### Results for point defects in crystals that contain sulfur: distance to the site's neighbours and change in volume per atom

The table below lists the distance to the site's neighbours and change in volume per atom of 12 point defects in crystals that contain sulfur, as calculated with rVV10 in the unnamed plane-wave code.

```
crystal     crystal structure                      defect  mean distance to neighbours (Å)  change in volume (%)
Bi2Te2S                  R-3m  Sb-doped, cell of 35 atoms                            3.042                 -0.88
Ge8Se7S                    Pm                    12.5% Ga                            2.624                 -0.66
SnS2                   P6_3mc                    12.5% Hf                            2.597                 -0.06
HfS2                CdI2 type  Er-doped, cell of 27 atoms                            2.690                  0.41
Ga8Se5S3                 P3m1  Ge-doped, cell of 48 atoms                            2.535                  0.49
Sb2S3                    Pnma  Se-doped, cell of 40 atoms                            2.797                  0.59
Zr2Sn2SeS7               P3m1                    14.3% Br                            2.828                  1.20
Sb2AsS2                  C2/m  Sn-doped, cell of 30 atoms                            2.850                  1.23
TiMoSe2S2                P3m1  Br-doped, cell of 24 atoms                            2.683                  1.60
GeSnS3                 P2_1/c  Bi-doped, cell of 40 atoms                            2.758                  2.11
WS2                  P6_3/mmc  Gd-doped, cell of 24 atoms                            2.625                  4.39
MoS2                 P6_3/mmc  Ce-doped, cell of 24 atoms                            2.643                  4.60
```

At 4.60 %, the change in volume per atom of Ce-doped MoS2 is the largest in this set. That of Sb-doped Bi2Te2S, at -0.88 %, is the smallest. The values of change in volume per atom do not follow those of distance to the site's neighbours in any recognizable pattern here. Despite closely similar values of distance to the site's neighbours (2.624 Å for Ge8Se7S with 12.5% Ga, 2.625 Å for Gd-doped WS2), the change in volume per atom is -0.66 % for Ge8Se7S with 12.5% Ga and 4.39 % for Gd-doped WS2.